**A comparison of minimum direct gap, formation energy and effective hole mass across crystals of space group I4/m**

Calculations with PBEsol in VASP provide the minimum direct gap, formation energy and effective hole mass of 8 crystals of space group I4/m, which are set out in the table below. Whereas the other quantities were calculated, the mean atomic mass is obtained directly from the formula of each crystal.

| crystal | minimum direct gap (eV) | formation energy (eV/atom) | mean atomic mass (u) | hole mass (mₑ) |
|---|---|---|---|---|
| Ca5TeSe4 | 2.25 | -1.948 | 64.4 | 0.37 |
| NbPb2BiO6 | 1.62 | -1.724 | 81.2 | 0.43 |
| ZrHfPb2O6 | 2.22 | -2.609 | 78.0 | 0.73 |
| Mg5TeS4 | 2.16 | -1.298 | 37.7 | 0.83 |
| HfGe2SnO6 | 1.88 | -1.823 | 53.8 | 0.87 |
| HfSnPb2O6 | 2.39 | -2.089 | 80.8 | 0.91 |
| Sr2ZrTiO6 | 2.70 | -3.337 | 41.0 | 2.04 |
| La2AlBiO6 | 2.54 | -2.726 | 61.0 | 2.78 |

As a rough tendency, rather than a strict rule, the formation energy is lower for those crystals whose minimum direct gap is larger. An exception can be seen in Ca5TeSe4 compared with ZrHfPb2O6, since Ca5TeSe4 has a larger minimum direct gap (2.25 eV as opposed to 2.22 eV) but a higher formation energy (-1.948 eV/atom as opposed to -2.609 eV/atom). Within this set, Sr2ZrTiO6 has the largest minimum direct gap, at 2.70 eV, whereas NbPb2BiO6 has the smallest minimum direct gap, at 1.62 eV.